**Computed density, density of states at the Fermi level and formation energy for crystals that contain sulfur**

We calculated the density, density of states at the Fermi level and formation energy of 10 crystals that contain sulfur with PBE+D3(BJ), using the unnamed plane-wave code, and collected the results in this table.

\begin{tabular}{lrrrr}
\hline
crystal & structure & density (g/cm³) & DOS at the Fermi level (states/eV per atom) & formation energy (eV/atom) \\
\hline
TiSeS & P3m1 & 4.542 & 0.25 & -1.26 \\
HfWSeS3 & P3m1 & 7.480 & 0.24 & -1.07 \\
HfSnSe2S2 & P2/m & 6.015 & 0.14 & -0.94 \\
NbW2Se2S4 & Cm & 7.435 & 0.37 & -0.90 \\
TaWSe2S2 & P3m1 & 8.400 & 0.49 & -0.86 \\
MgTiP2S6 & C2 & 2.774 & 0.39 & -0.81 \\
VWTe2S2 & P3m1 & 7.596 & 0.29 & -0.55 \\
MoSnSe2S2 & P-6m2 & 5.843 & 0.29 & -0.39 \\
ReSeS & P6\_3mc & 9.207 & 0.76 & -0.26 \\
SnTeS & R3m & 6.010 & 0.62 & -0.11 \\
\hline
\end{tabular}

Among these, SnTeS has the highest formation energy (-0.11 eV/atom) and TiSeS has the lowest formation energy (-1.26 eV/atom). Crystals with a higher formation energy tend to have a higher density of states at the Fermi level as well. MoSnSe2S2 doesn't follow this tendency: its formation energy is higher than that of TaWSe2S2 (-0.39 eV/atom against -0.86 eV/atom), yet its density of states at the Fermi level is lower (0.29 states/eV per atom against 0.49 states/eV per atom). The 3 crystals that contain tin have a mean formation energy of -0.48 eV/atom, the others one of -0.82 eV/atom.